### Crystals of space group Cmmm: band gap, lattice parameter c, lattice parameter b and shear modulus

Here we collect calculated values of the band gap, lattice parameter c, lattice parameter b and shear modulus for 9 crystals of space group Cmmm. Every value comes from r2SCAN+D3(BJ)-ATM calculations run in the unnamed code.

| crystal | band gap (eV) | c (Å) | b (Å) | shear modulus (GPa) |
|---|---|---|---|---|
| ZrHfO4 | 4.218 | 3.24 | 6.859 | 103.5 |
| SrCaHf2O6 | 4.279 | 4.12 | 8.054 | 106.2 |
| ZrSiO4 | 1.964 | 2.96 | 6.544 | 134.1 |
| SnSiO4 | 3.085 | 2.94 | 6.409 | 141.9 |
| HfSiO4 | 2.430 | 2.95 | 6.506 | 144.6 |
| ZrHf3N4 | 0.000 | 3.20 | 9.067 | 164.2 |
| Hf3MoN4 | 0.000 | 3.18 | 8.952 | 169.8 |
| NbSiO4 | 0.000 | 2.76 | 6.521 | 171.3 |
| Hf3TiN4 | 0.000 | 3.16 | 8.915 | 174.2 |

There is a tendency, rather than a strict rule, for a higher shear modulus to accompany a smaller band gap. The trend does not hold for SrCaHf2O6 and ZrHfO4. Although the shear modulus of SrCaHf2O6 is higher (106.2 GPa against 103.5 GPa), its band gap of 4.279 eV is larger than the 4.218 eV of ZrHfO4.

Averaged over the 6 crystals that contain oxygen, the shear modulus is 133.6 GPa. For the remaining crystals it is 169.4 GPa. The highest shear modulus in the table belongs to Hf3TiN4, at 174.2 GPa, and the lowest to ZrHfO4, at 103.5 GPa.